Calculated density of states near the Fermi level and work function of films that contain silicon

With PBEsol in VASP, the density of states near the Fermi level and work function were calculated for 10 films that contain silicon, and the table collects the results. Structural relaxation had been carried out separately, with PBE.

```json
[
  {"crystal": "Si4Ge2SnC3(11-20)", "crystal structure": "R3m", "film": "7.0 Å", "DOS within 0.2 eV of the Fermi level (states/eV per atom)": 0.2, "work function (eV)": 4.60},
  {"crystal": "CoAuSi2(010)", "crystal structure": "Pmn2_1", "film": "16.4 Å", "DOS within 0.2 eV of the Fermi level (states/eV per atom)": 0.4, "work function (eV)": 4.90},
  {"crystal": "Ta4Mo2SiC5(100)", "crystal structure": "–", "film": "10 Å, Mo at the surface", "DOS within 0.2 eV of the Fermi level (states/eV per atom)": 0.4, "work function (eV)": 4.42},
  {"crystal": "WSiGe(110)", "crystal structure": "Cmcm", "film": "12.1 Å", "DOS within 0.2 eV of the Fermi level (states/eV per atom)": 0.4, "work function (eV)": 4.64},
  {"crystal": "Ni2SiGe(010)", "crystal structure": "Pmc2_1", "film": "17.2 Å", "DOS within 0.2 eV of the Fermi level (states/eV per atom)": 0.5, "work function (eV)": 4.44},
  {"crystal": "TiVSi4(010)", "crystal structure": "P2_1/m", "film": "3.6 Å", "DOS within 0.2 eV of the Fermi level (states/eV per atom)": 0.6, "work function (eV)": 4.49},
  {"crystal": "Co2SiGe(100)", "crystal structure": "C2/m", "film": "17.3 Å", "DOS within 0.2 eV of the Fermi level (states/eV per atom)": 0.6, "work function (eV)": 4.53},
  {"crystal": "TiTaSi2(100)", "crystal structure": "Cmmm", "film": "10.7 Å", "DOS within 0.2 eV of the Fermi level (states/eV per atom)": 0.7, "work function (eV)": 4.16},
  {"crystal": "TaWSi2Ge2(100)", "crystal structure": "C2/m", "film": "8.2 Å", "DOS within 0.2 eV of the Fermi level (states/eV per atom)": 0.7, "work function (eV)": 4.37},
  {"crystal": "ZrTiSi2(100)", "crystal structure": "Pmn2_1", "film": "3.7 Å", "DOS within 0.2 eV of the Fermi level (states/eV per atom)": 0.7, "work function (eV)": 4.10}
]
```

In the table, the largest work function belongs to CoAuSi2(010) (4.90 eV) and the smallest work function to ZrTiSi2(100) (4.10 eV). The work function and the density of states near the Fermi level tend to move in opposite directions across the table. A counterexample is Co2SiGe(100), whose work function of 4.53 eV is larger than the 4.42 eV of Ta4Mo2SiC5(100), while its density of states near the Fermi level, 0.6 states/eV per atom, is higher than the 0.4 states/eV per atom found for Ta4Mo2SiC5(100). A mean work function of 4.25 eV holds for the 3 crystals that contain titanium, and one of 4.56 eV for the others.